## Computed transverse speed of sound and shear modulus across crystals of space group R-3m

Below are 10 crystals of space group R-3m with their transverse speed of sound and shear modulus. All values were calculated with SevenNet-l3i5 using SevenNet.

| crystal | transverse speed of sound (km/s) | shear modulus (GPa) |
|---|---|---|
| Y4AlN5 | 3.71 | 76 |
| MgZnO2 | 3.60 | 66 |
| CoRuSi4 | 1.97 | 21 |
| Nb2W3 | 1.97 | 57 |
| Al2Co3Cu3 | 2.33 | 40 |
| YInN2 | 3.30 | 76 |
| LiInTe2 | 1.51 | 13 |
| CuIr | 2.19 | 75 |
| CdSnAs2 | 1.72 | 20 |
| Gd2TeSe | 1.67 | 22 |

Values of transverse speed of sound range from 1.51 km/s for LiInTe2 to 3.71 km/s for Y4AlN5. As a tendency, a higher shear modulus goes with a higher transverse speed of sound. Nb2W3 and Al2Co3Cu3 run against this: Nb2W3 has the higher shear modulus (57 GPa against 40 GPa), yet its transverse speed of sound is lower, 1.97 km/s against 2.33 km/s. Compare YInN2 and CuIr: close in shear modulus (76 GPa, 75 GPa), they are well apart in transverse speed of sound (3.30 km/s, 2.19 km/s).